# Table of electron affinity and minimum direct gap for films that contain hydrogen

For 7 films that contain hydrogen, the electron affinity and minimum direct gap were calculated with PBEsol, using VASP, and are listed below. Before these calculations, all structures had been relaxed with PBE.

```
crystal        crystal structure                    film  electron affinity (eV)  minimum direct gap (eV)
CaHF(110)           half-Heusler                  11.6 Å                    0.89                    4.303
Na3HF2(100)                 C2/m                   5.0 Å                    1.05                    3.421
AlHO2(110)                  Pnma                   6.9 Å                    2.87                    3.408
Li5H2I3(110)                   –  11 Å, H at the surface                    1.34                    2.785
Rb2KScH6(110)              Fm-3m                   9.7 Å                    2.13                    2.642
SrH2(111)               fluorite                  13.5 Å                    2.84                    2.639
CsH(110)               CsCl type                  16.3 Å                    0.70                    2.526
```

No consistent trend connects the electron affinity with the minimum direct gap here. AlHO2(110) and SrH2(111) have nearly the same electron affinity (2.87 eV and 2.84 eV) but clearly different minimum direct gaps (3.408 eV and 2.639 eV). In the table, the minimum direct gap of CaHF(110) (4.303 eV) is the largest, and that of CsH(110) (2.526 eV) the smallest.